# Calculated band gap, formation energy and mean nearest-neighbour distance for crystals that contain sulfur

The table below lists the band gap, formation energy and mean nearest-neighbour distance of 7 crystals that contain sulfur, all calculated with SCAN in VASP 6.6.1.

| crystal | structure | band gap (eV) | formation energy (eV/atom) | mean nearest-neighbour distance (Å) |
|---|---|---|---|---|
| Ge4Se3S | Pmmm | 0.00 | -0.1802 | 2.76 |
| Cd3SeS2 | I-4m2 | 1.23 | -0.7424 | 2.56 |
| Hf3Nb2S10 | I4/mmm | 0.00 | -1.0722 | 2.65 |
| ZrCdS3 | R-3c | 1.36 | -1.2750 | 2.50 |
| MgS | rock salt | 3.44 | -1.6952 | 2.59 |
| La3AgGeS7 | P6_3 | 2.31 | -1.7812 | 2.47 |
| Sr2CaS3 | P-3m1 | 2.85 | -2.4606 | 2.94 |

On the whole, formation energy and band gap move in opposite directions here. Where the formation energy is higher, the band gap is usually smaller. Cd3SeS2 and Hf3Nb2S10 go against the trend. The formation energy is higher for Cd3SeS2 (-0.7424 eV/atom versus -1.0722 eV/atom), but the band gap of Cd3SeS2 (1.23 eV) is larger than that of Hf3Nb2S10 (0.00 eV).